## Crystals of space group Cm: effective hole mass and mean nearest-neighbour distance

The table lists the effective hole mass and mean nearest-neighbour distance of 12 crystals of space group Cm, calculated with PBEsol in VASP.

| crystal | hole mass (mₑ) | mean nearest-neighbour distance (Å) |
|---|---|---|
| Al2Ga2SiO8 | 3.563 | 1.7971 |
| Sc3AlGaBN6 | 0.681 | 1.8506 |
| YAl3In2N6 | 1.354 | 1.9602 |
| B4Sb2AsP | 0.239 | 2.0664 |
| ZnSnO2 | 0.348 | 2.0796 |
| Li4Nb4SO7 | 0.688 | 2.0944 |
| AlGa4P4N | 0.374 | 2.2003 |
| Al6GaAs6N | 0.209 | 2.2955 |
| Al2Ga4AsP5 | 0.289 | 2.3634 |
| Al2GaInAs2P2 | 0.261 | 2.4267 |
| LiAsSe2 | 0.253 | 2.4690 |
| Al3GaInSb5 | 0.114 | 2.6745 |

Al3GaInSb5 has the largest mean nearest-neighbour distance in the table, 2.6745 Å, and Al2Ga2SiO8 the smallest, 1.7971 Å. On the whole, the mean nearest-neighbour distance is smaller where the effective hole mass is larger. AlGa4P4N goes against this tendency. Its effective hole mass is larger than that of B4Sb2AsP (0.374 mₑ against 0.239 mₑ), yet its mean nearest-neighbour distance, 2.2003 Å, is larger than the 2.0664 Å of B4Sb2AsP.